For 14 silicon-doped crystals, we calculated the distance to the site's neighbours and change in volume per atom with PET-MAD-S 1.6 in UPET, and the results are listed in the table.

| crystal | crystal structure | defect | mean distance to neighbours (Å) | change in volume (%) |
|---|---|---|---|---|
| Ga3In3SbAs5 | Pm | Si-doped, cell of 24 atoms | 2.4514 | −0.10 |
| TiMoCN | P3m1 | Si-doped, cell of 32 atoms | 2.3785 | 3.16 |
| BaIrGe | P4/nmm | Si-doped, cell of 48 atoms | 2.3801 | −0.23 |
| ScHf3Al12 | P4mm | Si-doped, cell of 32 atoms | 2.9007 | −0.62 |
| AlGaSbAs | R3m | Si-doped, cell of 28 atoms | 2.4000 | −1.99 |
| Ga3AsP2 | Cmc2_1 | Si-doped, cell of 24 atoms | 2.3313 | −0.71 |
| BAs | zinc blende | Si-doped, cell of 54 atoms | 2.2740 | 1.82 |
| GaSb | zinc blende | Si-doped, cell of 32 atoms | 2.4200 | −1.89 |
| Al2Ga3As2P3 | R3m | Si-doped, cell of 30 atoms | 2.3733 | −0.53 |
| Zr5TaGe4 | P4/m | Si-doped, cell of 30 atoms | 2.7594 | −0.33 |
| Ba2In2O5 | Ima2 | Si-doped, cell of 36 atoms | 1.9947 | −3.03 |
| YIn3N4 | Pm-3m | Si-doped, cell of 32 atoms | 2.5638 | 5.11 |
| Cu3AsSe4 | I-42m | Si-doped, cell of 32 atoms | 2.3120 | −1.16 |
| AlGa3Sb2As2 | P3m1 | Si-doped, cell of 32 atoms | 2.3978 | −1.89 |

If we sort the table by change in volume per atom, Si-doped YIn3N4 comes out on top with 5.11 % and Si-doped Ba2In2O5 at the bottom with −3.03 %. The distance to the site's neighbours and the change in volume per atom of these crystals do not follow each other in any clear way. The distance to the site's neighbours hardly differs between Si-doped TiMoCN (2.3785 Å) and Si-doped AlGaSbAs (2.4000 Å). The change in volume per atom, on the other hand, does: 3.16 % against −1.99 %.